# Density and volume per atom calculated for crystals that contain lanthanum

The following table gives density and volume per atom for 10 crystals that contain lanthanum. The values were obtained with PBEsol, as implemented in VASP 6.6.1.

```
crystal	structure	density (g/cm³)	volume per atom (Å³)
CaLa	P4/mmm	4.02	37.0
LaAu	Cmcm	10.50	26.6
LaGdP12	Fm-3m	3.17	25.0
LaTaP2Cl2	R-3m	5.67	22.1
La2Zn6Sn3	P-62m	7.30	21.2
LaIrP	I4_1md	9.98	20.1
K2Sr3La2O7	Immm	4.77	18.2
Ba2LaTaO6	P4/mmm	7.01	16.4
La2Sc3N5	Immm	5.87	13.7
La2V2O7	Fd-3m	6.04	12.3
```

Among these crystals, the volume per atom is largest for CaLa, at 37.0 Å³, and smallest for La2V2O7, at 12.3 Å³. For these crystals, the volume per atom and the density appear unrelated. For each crystal the density follows from the mean atomic mass in u divided by the volume per atom in Å³, multiplied by 1.6605 to give g/cm³.